**Worked example: mean nearest-neighbour distance, surface energy and work function of films with (110) faces**

For this exercise, 10 films with (110) faces were calculated with PBE in VASP, and the table gives their mean nearest-neighbour distance, surface energy and work function.

\begin{tabular}{lrrrrr}
\hline
crystal & crystal structure & film & mean nearest-neighbour distance (Å) & surface energy (J/m²) & work function (eV) \\
\hline
TiRu(110) & CsCl type & 13.1 Å & 2.617 & 2.6 & 4.4 \\
FeCo4(110) & I4/mmm & 5.3 Å & 2.453 & 2.5 & 4.6 \\
Ta(110) & bcc & 21.1 Å & 2.838 & 2.3 & 4.7 \\
WSi2(110) & I4/mmm & 9.1 Å & 2.535 & 2.3 & 4.3 \\
VNiPd(110) & Imm2 & 8.6 Å & 2.474 & 2.0 & 4.8 \\
TiTaSi4(110) & F222 & 4.2 Å & 2.514 & 1.9 & 4.1 \\
Hf2NiRu(110) & P4/mmm & 4.5 Å & 2.561 & 1.7 & 3.9 \\
Al2Cu(110) & antifluorite & 12.3 Å & 2.505 & 1.2 & 4.4 \\
ZrTiN2(110) & P4/mmm & 11.1 Å & 2.166 & 1.2 & 2.4 \\
CsRb(110) & CsCl type & 8.1 Å & 5.083 & 0.1 & 2.1 \\
\hline
\end{tabular}

The surface energy ranges from 0.1 J/m² for CsRb(110) up to 2.6 J/m² for TiRu(110). If we order the crystals by work function, the surface energy mostly increases along the list as well. Check VNiPd(110) and TiRu(110) for yourself. VNiPd(110) has the larger work function (4.8 eV, against 4.4 eV for TiRu(110)), yet its surface energy (2.0 J/m²) is lower than that of TiRu(110) (2.6 J/m²).